Crystals that contain carbon: band gap and mean nearest-neighbour distance

The band gap and mean nearest-neighbour distance in this table were calculated for 9 crystals that contain carbon with r2SCAN+SOC. The calculations were run in VASP. The column for mean atomic mass needs no calculation, since it follows from the chemical formula.

\begin{tabular}{lrrr}
\hline
crystal & band gap (eV) & mean nearest-neighbour distance (Å) & mean atomic mass (u) \\
\hline
SnC (zinc blende) & 0.93 & 2.191 & 65.36 \\
HfTi4CN4 (R3m) & 0.00 & 2.149 & 43.80 \\
SiPbC2 (P-4m2) & 1.07 & 2.015 & 64.83 \\
SiSnC2 (P-4m2) & 1.34 & 1.986 & 42.70 \\
GeSiC2 (P-4m2) & 1.78 & 1.917 & 31.18 \\
SiC (zinc blende) & 1.72 & 1.886 & 20.05 \\
NaSeCN (R3m) & 3.46 & 1.687 & 31.99 \\
NaCSN (R3m) & 4.11 & 1.633 & 20.27 \\
NaCNO (R3m) & 4.99 & 1.504 & 16.25 \\
\hline
\end{tabular}

The band gap ranges from 0.00 eV for HfTi4CN4 to 4.99 eV for NaCNO. As a rule, though with some exceptions, the crystals with the larger mean nearest-neighbour distances have the smaller band gaps. For SnC (mean nearest-neighbour distance 2.191 Å, band gap 0.93 eV) and HfTi4CN4 (mean nearest-neighbour distance 2.149 Å, band gap 0.00 eV), the tendency fails: the larger mean nearest-neighbour distance belongs to SnC, yet its band gap is larger. Among the 3 crystals that contain sodium, the band gap averages 4.19 eV, while the others average 1.14 eV. Calculations of this kind do not show whether all of these crystals can be made, and some of them exist only on paper.